For 12 nitrogen-doped crystals, maximum gap near the Fermi level and substitution energy were calculated with r2SCAN using VASP 6.6.1. The results are tabulated below.

| crystal | crystal structure | defect | max. gap near the Fermi level (eV) | substitution energy (eV) |
|---|---|---|---|---|
| ScZrAgSe4 | Imma | N-doped, cell of 56 atoms | 0.6 | 1.47 |
| TiNiO3 | R-3 | N-doped, cell of 40 atoms | 0.8 | 4.47 |
| ZrSe2 | P2_1/c | N-doped, cell of 24 atoms | 1.0 | 1.50 |
| TiSiC2 | Cm | N-doped, cell of 40 atoms | 1.2 | -2.51 |
| CdSiP2 | I-42d | N-doped, cell of 32 atoms | 1.4 | 0.02 |
| Zn3Al2S6 | R3 | N-doped, cell of 33 atoms | 1.8 | 2.81 |
| CaSeO4 | I4_1/a | N-doped, cell of 24 atoms | 1.8 | 4.55 |
| SnO2 | P4_2/mnm | N-doped, cell of 48 atoms | 1.8 | 4.53 |
| Zr3TiO8 | I-42m | N-doped, cell of 24 atoms | 1.9 | 5.09 |
| Na2MoO4 | spinel | N-doped, cell of 28 atoms | 2.6 | 5.17 |
| Na2SO4 | Fddd | N-doped, cell of 28 atoms | 3.5 | 4.91 |
| LuScAl2O6 | P-3m1 | N-doped, cell of 30 atoms | 3.9 | 6.07 |

Of the crystals listed, N-doped LuScAl2O6 has the largest maximum gap near the Fermi level (3.9 eV) and N-doped ScZrAgSe4 the smallest maximum gap near the Fermi level (0.6 eV). A larger maximum gap near the Fermi level generally goes with a higher substitution energy in this set.

The trend does not hold for N-doped CdSiP2 and N-doped TiNiO3. With 1.4 eV against 0.8 eV, the maximum gap near the Fermi level of N-doped CdSiP2 is larger, while its substitution energy, 0.02 eV against 4.47 eV, is lower. Likewise, N-doped TiSiC2 combines a larger maximum gap near the Fermi level than N-doped ScZrAgSe4 (1.2 eV versus 0.6 eV) with a lower substitution energy (-2.51 eV versus 1.47 eV). Separating the 7 crystals that contain oxygen gives a mean maximum gap near the Fermi level of 2.3 eV for them and 1.2 eV for the rest. Only neutral defects are considered. Atoms are exchanged with the pure elements.